**Minimum direct gaps of crystals of space group P-3m1**

We calculated the minimum direct gaps of 9 crystals of space group P-3m1 with LAK in VASP 6.6.1, and the results are listed below. The structures used here come from an earlier relaxation with r2SCAN. We did not calculate the mean atomic mass. It is simply worked out from the chemical formula.

| crystal | minimum direct gap (eV) | mean atomic mass (u) |
|---|---|---|
| Zr2GeO6 | 2.940 | 39 |
| LaScAl2O6 | 4.414 | 33 |
| SrMg2P2 | 2.920 | 40 |
| Cd3SeS2 | 1.295 | 80 |
| CaZn2Sb2 | 0.247 | 83 |
| Cs2PtC2 | 1.459 | 97 |
| CaCd2P2 | 1.821 | 65 |
| SrMg2As2 | 2.702 | 57 |
| Zr2HfO6 | 4.375 | 51 |

Looking down the minimum direct gap column, the largest value belongs to LaScAl2O6 (4.414 eV) and the smallest to CaZn2Sb2 (0.247 eV). The minimum direct gap and the mean atomic mass mostly pull in opposite directions here: a larger minimum direct gap usually comes with a lower mean atomic mass. Not every crystal fits, though. Cs2PtC2 has a larger minimum direct gap than Cd3SeS2 (1.459 eV against 1.295 eV), yet a higher mean atomic mass (97 u against 80 u). The mean minimum direct gap is 3.910 eV among the 3 crystals that contain oxygen, compared with 1.741 eV among the rest.